**Electron affinity, ionisation energy and minimum direct gap of films with (0001) faces**

Calculated values of electron affinity, ionisation energy and minimum direct gap for 8 films with (0001) faces follow. Method: PBE, program: VASP 6.6.1.

```json
[
  {"crystal": "La2Cl3F3(0001)", "crystal structure": "–", "film": "9 Å, F at the surface", "electron affinity (eV)": 2.7, "ionisation energy (eV)": 6.867, "minimum direct gap (eV)": 4.2},
  {"crystal": "SrMgCdP2(0001)", "crystal structure": "–", "film": "15 Å, Mg at the surface", "electron affinity (eV)": 2.7, "ionisation energy (eV)": 3.832, "minimum direct gap (eV)": 1.1},
  {"crystal": "MgCdSn2O6(0001)", "crystal structure": "–", "film": "10 Å, Cd at the surface", "electron affinity (eV)": 3.7, "ionisation energy (eV)": 5.759, "minimum direct gap (eV)": 2.1},
  {"crystal": "Sn(0001)", "crystal structure": "P6_3/mmc", "film": "7.7 Å, H-capped", "electron affinity (eV)": 4.6, "ionisation energy (eV)": 4.739, "minimum direct gap (eV)": 0.1},
  {"crystal": "TiZnO3(0001)", "crystal structure": "R-3", "film": "14.1 Å", "electron affinity (eV)": 3.2, "ionisation energy (eV)": 6.327, "minimum direct gap (eV)": 3.1},
  {"crystal": "Si(0001)", "crystal structure": "P6_3/mmc", "film": "12.7 Å, H-capped", "electron affinity (eV)": 3.8, "ionisation energy (eV)": 4.569, "minimum direct gap (eV)": 1.3},
  {"crystal": "GeO2(0001)", "crystal structure": "P3_121", "film": "11.6 Å", "electron affinity (eV)": 5.0, "ionisation energy (eV)": 8.306, "minimum direct gap (eV)": 3.5},
  {"crystal": "YIn3O6(0001)", "crystal structure": "–", "film": "10 Å, Y at the surface", "electron affinity (eV)": 1.9, "ionisation energy (eV)": 3.683, "minimum direct gap (eV)": 2.0}
]
```

As a rule, the entries with larger minimum direct gaps also show higher ionisation energies. The trend breaks for YIn3O6(0001) and Sn(0001). Although the minimum direct gap of YIn3O6(0001) is larger, at 2.0 eV against 0.1 eV, its ionisation energy of 3.683 eV is lower than the 4.739 eV of Sn(0001).